The following table gives the Young's modulus and elastic constant C44 for 12 crystals of space group I4/mmm. Every entry is the result of a SevenNet-l3i5 calculation performed with SevenNet 0.13.0.

```
crystal	Young's modulus (GPa)	C44 (GPa)
Sc4AlN5	341	151.3
Zr5CN4	322	105.1
AlIr7	297	142.8
YSc2AlN4	297	124.5
YSc2GaN4	277	114.3
YSc2InN4	250	105.4
Mg5Zn2O7	222	101.3
AlNi2	158	106.8
CeAl2Ir2	99	34.2
Sc2Pb3O5F2	77	12.9
BaYAs	58	13.8
K2Na2I2O	19	5.3
```

Looking down the table, I see that the crystals with a higher Young's modulus mostly show a higher elastic constant C44 too. A counterexample: Zr5CN4 (Young's modulus 322 GPa, elastic constant C44 105.1 GPa) and YSc2GaN4 (Young's modulus 277 GPa, elastic constant C44 114.3 GPa). The Young's modulus of Zr5CN4 is higher, yet its elastic constant C44 is lower. In the series YSc2AlN4 124.5 GPa, YSc2GaN4 114.3 GPa, YSc2InN4 105.4 GPa, where only one element changes, passing down a group of the periodic table, the elastic constant C44 falls at each step.